The table lists the minimum direct gap, density and elastic constant C12 of 11 crystals that contain tin, calculated with r2SCAN+rVV10 in the unnamed plane-wave code. Mean atomic masses are taken from the formulae, not from the calculations.

```
crystal    structure  minimum direct gap (eV)  density (g/cm³)  C12 (GPa)  mean atomic mass (u)
GeSn2Se2S       P3m1                      0.3             5.55      24.84                    83
TiSnPb2O6       P4mm                      2.8             8.59      87.86                    68
TiSnSeS3        P3m1                      0.4             4.29      33.78                    57
Sn3I5Br         P3m1                      1.9             4.98      11.43                   119
SnSb2O6           R3                      2.5             5.83      73.75                    51
BaSnO2          P4mm                      1.5             6.64      91.24                    72
MgZnSn2O6         R3                      2.8             6.25     146.71                    42
Sn3TeSeS        P3m1                      0.4             5.95      25.00                    99
SiSnS4         P-4m2                      1.9             3.27      −2.35                    46
SnPb2I6        P-3m1                      2.3             5.72       9.24                   144
HfAl2SnO6     P4/mmm                      2.5             7.46     160.74                    45
```

Values of elastic constant C12 range from −2.35 GPa for SiSnS4 to 160.74 GPa for HfAl2SnO6. As a tendency, a higher density goes with a higher elastic constant C12. SnPb2I6 and TiSnSeS3 run against this: SnPb2I6 has the higher density (5.72 g/cm³ against 4.29 g/cm³), yet its elastic constant C12 is lower, 9.24 GPa against 33.78 GPa. Similarly, TiSnPb2O6 has a higher density than MgZnSn2O6, at 8.59 g/cm³ compared with 6.25 g/cm³, while its elastic constant C12 is lower, at 87.86 GPa compared with 146.71 GPa.